## Table: band gap, electron affinity and ionisation energy for films that contain lithium

The table below gives the band gap, electron affinity and ionisation energy of 7 films that contain lithium, all calculated with optB88-vdW in SIESTA. Structure relaxation was done earlier, with PBE.

| crystal | crystal structure | film | band gap (eV) | electron affinity (eV) | ionisation energy (eV) |
|---|---|---|---|---|---|
| LiNbO3(10-11) | – | 9 Å, O at the surface | 3.56 | 3.81 | 7.373 |
| LiGaS2(110) | I-42d | 4.0 Å | 3.14 | 3.36 | 6.503 |
| Li2Nb2SO5(10-11) | – | 9 Å, S at the surface | 2.36 | 4.54 | 6.893 |
| Li2Nb2SeO5(10-11) | – | 9 Å, Se at the surface | 2.02 | 4.68 | 6.699 |
| LiGaSe2(11-20) | R3m | 8.1 Å | 1.34 | 4.46 | 5.806 |
| LiScS2(11-20) | R-3m | 5.5 Å | 0.96 | 3.93 | 4.891 |
| LiLa2RuO6(010) | P2_1/c | 11.6 Å | 0.34 | 4.80 | 5.141 |

The band gap is largest for LiNbO3(10-11) (3.56 eV) and smallest for LiLa2RuO6(010) (0.34 eV). Crystals with a larger band gap mostly have a higher ionisation energy as well, though not without exceptions. An exception is LiGaS2(110): its band gap is larger than that of Li2Nb2SO5(10-11) (3.14 eV against 2.36 eV), yet its ionisation energy is lower (6.503 eV against 6.893 eV). For the 3 crystals that contain niobium, the band gap averages 2.65 eV. The remaining crystals average 1.45 eV.